Table of minimum direct gaps for crystals of three elements

I used VASP with SCAN to calculate the minimum direct gaps of 14 crystals of three elements. The table collects the results. All calculations start from structures that I relaxed earlier with PBE. I did not calculate the mean atomic mass. It follows directly from the formula of each crystal.

| crystal | structure | mean atomic mass (u) | minimum direct gap (eV) |
|---|---|---|---|
| Ti3GeO8 | Cmmm | 29 | 1.843 |
| VGaO4 | Cmmm | 31 | 0.654 |
| ZrTiO4 | Pc | 34 | 3.306 |
| SnSiO4 | P2_1 | 35 | 3.030 |
| Sc2InN3 | Immm | 41 | 2.057 |
| HfSiO4 | F-43m | 45 | 5.282 |
| Rb2TiCl6 | Fm-3m | 48 | 2.492 |
| HfTiO4 | P2_1/m | 48 | 3.893 |
| W2MoO9 | Cmmm | 51 | 1.270 |
| GeSnO2 | Imma | 56 | 2.329 |
| Cs2SeBr6 | Fm-3m | 92 | 2.361 |
| KInTe2 | I4/mcm | 102 | 1.478 |
| RbLuSe2 | R-3m | 105 | 3.094 |
| Pb2TeS | P4/mmm | 144 | 0.289 |

Knowing the minimum direct gap of a crystal in this table tells little about its mean atomic mass. The minimum direct gap ranges from 0.289 eV for Pb2TeS to 5.282 eV for HfSiO4.